# Crystals of three elements and their calculated formation energy and band gap

The following table reports calculated formation energy and band gap for 10 crystals of three elements. The calculations were made with LDA, and CP2K 2026.2 was used throughout.

\begin{tabular}{lrr}
\hline
crystal & formation energy (eV/atom) & band gap (eV) \\
\hline
In2SeS (P2\_1/m) & -0.5559 & 0.51 \\
ZnCdO2 (P4/mmm) & -1.0912 & 0.00 \\
GaInSb2 (R-3m) & 0.0153 & 0.00 \\
Zn6Te5Se (P3m1) & -0.4530 & 0.70 \\
VCo2Si2 (I4/mmm) & -0.3556 & 0.00 \\
Hg2BiBr (R3m) & -0.1395 & 0.00 \\
MnZnTe2 (P-4m2) & -0.1385 & 0.00 \\
Al5InN6 (C2/m) & -1.2689 & 3.25 \\
FeAgAs (P4/nmm) & -0.0085 & 0.00 \\
Mg6InSn (P4/mmm) & -0.0966 & 0.00 \\
\hline
\end{tabular}

Taken as a whole, the table shows a lower formation energy for crystals whose band gap is larger. The tendency does not hold for Zn6Te5Se and ZnCdO2. With a band gap of 0.70 eV, Zn6Te5Se lies above ZnCdO2 at 0.00 eV, yet the formation energy of Zn6Te5Se is higher, with -0.4530 eV/atom against -1.0912 eV/atom. The values of formation energy lie between -1.2689 eV/atom, found for Al5InN6, and 0.0153 eV/atom, found for GaInSb2.